The following table contains calculated values of the effective hole mass, density, effective electron mass and minimum direct gap for 6 crystals that contain arsenic. The calculations were performed in Quantum ESPRESSO with PBEsol.

```json
[
  {"crystal": "Al3GaInAs5", "structure": "Imm2", "hole mass (mₑ)": 0.16, "density (g/cm³)": 4.5, "electron mass (mₑ)": 0.071, "minimum direct gap (eV)": 0.88},
  {"crystal": "SrAsH", "structure": "R3m", "hole mass (mₑ)": 0.23, "density (g/cm³)": 4.2, "electron mass (mₑ)": 0.344, "minimum direct gap (eV)": 1.49},
  {"crystal": "Al4SbAs3", "structure": "P3m1", "hole mass (mₑ)": 0.26, "density (g/cm³)": 3.9, "electron mass (mₑ)": 0.143, "minimum direct gap (eV)": 0.57},
  {"crystal": "Ca4As2O", "structure": "I4/mmm", "hole mass (mₑ)": 0.33, "density (g/cm³)": 3.5, "electron mass (mₑ)": 0.255, "minimum direct gap (eV)": 1.33},
  {"crystal": "Li3As", "structure": "P6/mmm", "hole mass (mₑ)": 0.58, "density (g/cm³)": 1.9, "electron mass (mₑ)": 0.380, "minimum direct gap (eV)": 1.14},
  {"crystal": "KSr2AsCl2", "structure": "P-6m2", "hole mass (mₑ)": 0.94, "density (g/cm³)": 3.2, "electron mass (mₑ)": 0.254, "minimum direct gap (eV)": 0.56}
]
```

The density ranges from 1.9 g/cm³ for Li3As to 4.5 g/cm³ for Al3GaInAs5. The data indicate that effective hole mass and density tend to move in opposite directions. A larger effective hole mass is mostly accompanied by a lower density. This does not hold for KSr2AsCl2 and Li3As. The effective hole mass is 0.94 mₑ for KSr2AsCl2 and 0.58 mₑ for Li3As, whereas the density is 3.2 g/cm³ for KSr2AsCl2 and 1.9 g/cm³ for Li3As, so that the density of KSr2AsCl2 is higher.